The Fermi velocity and formation energy of the 12 crystals that contain silver in the following table are calculated values, obtained with PBE+D3(BJ) as implemented in CP2K. Unlike the other columns, the mean atomic mass is derived from the formula rather than calculated.

| crystal | structure | mean Fermi velocity (×10⁵ m/s) | mean atomic mass (u) | formation energy (eV/atom) |
|---|---|---|---|---|
| Ag2HN | R3m | 2.1 | 58 | 0.6551 |
| AgSe2N | Imm2 | 4.7 | 70 | 0.5643 |
| AgS2N | Imm2 | 4.8 | 46 | 0.4255 |
| CaAg | Cmcm | 5.4 | 74 | -0.2834 |
| Ag2HgSi | F-43m | 7.5 | 111 | 0.3279 |
| Ag2P | P6/mmm | 7.7 | 82 | 0.4081 |
| Li3Ag | Fm-3m | 7.8 | 32 | -0.1559 |
| Li3Ag | I4/mmm | 8.1 | 32 | -0.1558 |
| Ag2Bi | P6/mmm | 8.9 | 142 | 0.1585 |
| Al3Ag | C2/m | 11.2 | 47 | 0.0045 |
| LiAlAg2 | Heusler | 12.4 | 62 | -0.2835 |
| LiInAg2 | Heusler | 12.7 | 84 | -0.2387 |

The Fermi velocity and the formation energy tend to move in opposite directions: where the Fermi velocity is higher, the formation energy is mostly lower. The tendency does not hold for every pair. Ag2Bi has the higher Fermi velocity (8.9 ×10⁵ m/s against 5.4 ×10⁵ m/s for CaAg), yet its formation energy of 0.1585 eV/atom is higher than that of CaAg, at -0.2834 eV/atom. Taken separately, the 3 crystals that contain nitrogen average 3.9 ×10⁵ m/s in Fermi velocity, and the rest average 9.1 ×10⁵ m/s.